**Table of density and volume per atom for crystals of space group P-62m**

For 11 crystals of space group P-62m, the density and volume per atom were calculated with PBE using the unnamed code. The values are given below. Unlike the other columns, the mean atomic mass is taken from the formula rather than from the calculations.

| crystal | density (g/cm³) | mean atomic mass (u) | volume per atom (Å³) |
|---|---|---|---|
| Co2Si | 7.16 | 49 | 11.3 |
| Rh5Ir | 13.84 | 118 | 14.1 |
| CoW2 | 16.39 | 142 | 14.4 |
| Ru2Mo | 11.43 | 99 | 14.4 |
| W3N2 | 13.20 | 116 | 14.6 |
| Zr3ZnN2 | 6.38 | 61 | 15.9 |
| Zn2S | 5.10 | 54 | 17.7 |
| Ta3N | 13.01 | 139 | 17.8 |
| CsB3N3 | 2.17 | 30 | 22.7 |
| Si5Ge2 | 2.84 | 41 | 23.9 |
| MoS3 | 2.74 | 48 | 29.1 |

A higher density mostly goes together with a smaller volume per atom in this table. An exception is found for W3N2 and Co2Si: W3N2 has the higher density of the two (13.20 g/cm³ against 7.16 g/cm³), yet its volume per atom is larger (14.6 Å³ against 11.3 Å³). Density is mean atomic mass divided by volume per atom. W3N2 has the larger volume per atom, but its atoms are heavier on average (116 u compared with 49 u for Co2Si), and this is why W3N2 ends up the denser of the two. A further exception is found for Ta3N and Zr3ZnN2: Ta3N has the higher density of the two (13.01 g/cm³ against 6.38 g/cm³), yet its volume per atom is larger (17.8 Å³ against 15.9 Å³). That Ta3N is denser than Zr3ZnN2 despite its larger volume per atom comes down to atomic mass. The atoms of Ta3N average 139 u, those of Zr3ZnN2 only 61 u, and since density is mean atomic mass over volume per atom, this difference decides the result. In terms of volume per atom, MoS3 comes out on top with 29.1 Å³, and Co2Si at the bottom with 11.3 Å³.